## Computed gap between filled and empty levels, change in volume per atom and substitution energy across arsenic-doped crystals that contain silicon

All 6 arsenic-doped crystals that contain silicon in the table were run with HSE06 in the unnamed plane-wave code, and the columns give gap between filled and empty levels, change in volume per atom and substitution energy.

```
crystal     crystal structure                      defect  gap between filled and empty levels (eV)  change in volume (%)  substitution energy (eV)
Cu2HgSiTe4              I-42m  As-doped, cell of 32 atoms                                      0.00                 −1.61                       1.0
WSi2                   P6_222  As-doped, cell of 27 atoms                                      0.00                  1.16                       2.1
TiFe4Si3               P4/mmm  As-doped, cell of 32 atoms                                      0.00                  0.99                       3.0
BeSiN2                 Pna2_1  As-doped, cell of 64 atoms                                      4.86                  3.17                       6.6
ZrSiO4               I4_1/amd  As-doped, cell of 48 atoms                                      2.11                  3.56                       9.3
MgSiO3                   Pnma  As-doped, cell of 40 atoms                                      1.97                  6.40                      11.2
```

In general, a higher substitution energy comes with a larger change in volume per atom in this table. Not every crystal follows the trend. For As-doped TiFe4Si3 the substitution energy is 3.0 eV, higher than the 2.1 eV of As-doped WSi2, and still its change in volume per atom (0.99 %) is smaller than that of As-doped WSi2 (1.16 %). For As-doped Cu2HgSiTe4 the change in volume per atom is −1.61 %, the smallest in the set, whereas As-doped MgSiO3 reaches 6.40 %, the largest.